For 13 crystals that contain rhodium, we calculated basal-plane product of resistivity and mean free path, c-axis Drude plasma energy and density of states near the Fermi level with PBEsol, using GPAW 26.7.0. The results are given in the following table.

<table>
<tr><th>crystal</th><th>basal-plane product of resistivity and mean free path (×10⁻¹⁶ Ω m²)</th><th>c-axis Drude plasma energy (eV)</th><th>DOS within 0.2 eV of the Fermi level (states/eV per atom)</th></tr>
<tr><td>MgRhGe3 (I4mm)</td><td>10.572</td><td>3.288</td><td>0.3</td></tr>
<tr><td>CdRhGe3 (I4mm)</td><td>10.698</td><td>3.462</td><td>0.4</td></tr>
<tr><td>LaRhGe3 (I4mm)</td><td>20.244</td><td>3.927</td><td>0.3</td></tr>
<tr><td>BaRh2As2 (I4/mmm)</td><td>14.249</td><td>4.207</td><td>0.7</td></tr>
<tr><td>SrRhGe3 (I4mm)</td><td>21.335</td><td>4.654</td><td>0.4</td></tr>
<tr><td>NaRhGe3 (I4mm)</td><td>9.765</td><td>4.731</td><td>0.4</td></tr>
<tr><td>NbCo2Rh (P4/mmm)</td><td>9.447</td><td>4.907</td><td>0.9</td></tr>
<tr><td>Cu2AgRh (P3m1)</td><td>6.730</td><td>5.007</td><td>0.8</td></tr>
<tr><td>CuRh (P-3m1)</td><td>6.198</td><td>5.608</td><td>1.1</td></tr>
<tr><td>RhRu (P3m1)</td><td>4.286</td><td>6.283</td><td>1.1</td></tr>
<tr><td>RhRu2 (CdI2 type)</td><td>3.632</td><td>6.944</td><td>1.0</td></tr>
<tr><td>Pt3Rh (P4/mmm)</td><td>3.624</td><td>7.245</td><td>1.9</td></tr>
<tr><td>TaRh (P4/mmm)</td><td>6.237</td><td>7.570</td><td>0.8</td></tr>
</table>

A similar basal-plane product of resistivity and mean free path does not imply a similar density of states near the Fermi level here. For RhRu2 the basal-plane product of resistivity and mean free path is 3.632 ×10⁻¹⁶ Ω m² and the density of states near the Fermi level 1.0 states/eV per atom, for Pt3Rh the basal-plane product of resistivity and mean free path is 3.624 ×10⁻¹⁶ Ω m² and the density of states near the Fermi level 1.9 states/eV per atom. When the crystals are compared pairwise, the one with the larger basal-plane product of resistivity and mean free path mostly has the lower density of states near the Fermi level. Not every pair follows the rule. For SrRhGe3 the basal-plane product of resistivity and mean free path is 21.335 ×10⁻¹⁶ Ω m² and for MgRhGe3 it is 10.572 ×10⁻¹⁶ Ω m², yet the density of states near the Fermi level of SrRhGe3 (0.4 states/eV per atom) is higher than that of MgRhGe3 (0.3 states/eV per atom). The same kind of deviation is seen between BaRh2As2 and NaRhGe3. The basal-plane product of resistivity and mean free path of BaRh2As2 is larger than that of NaRhGe3 (14.249 ×10⁻¹⁶ Ω m² and 9.765 ×10⁻¹⁶ Ω m²), and yet the density of states near the Fermi level of BaRh2As2 is higher, at 0.7 states/eV per atom against 0.4 states/eV per atom. Among the entries, 5 contain germanium. Their mean density of states near the Fermi level is 0.4 states/eV per atom, compared with 1.0 states/eV per atom for the rest.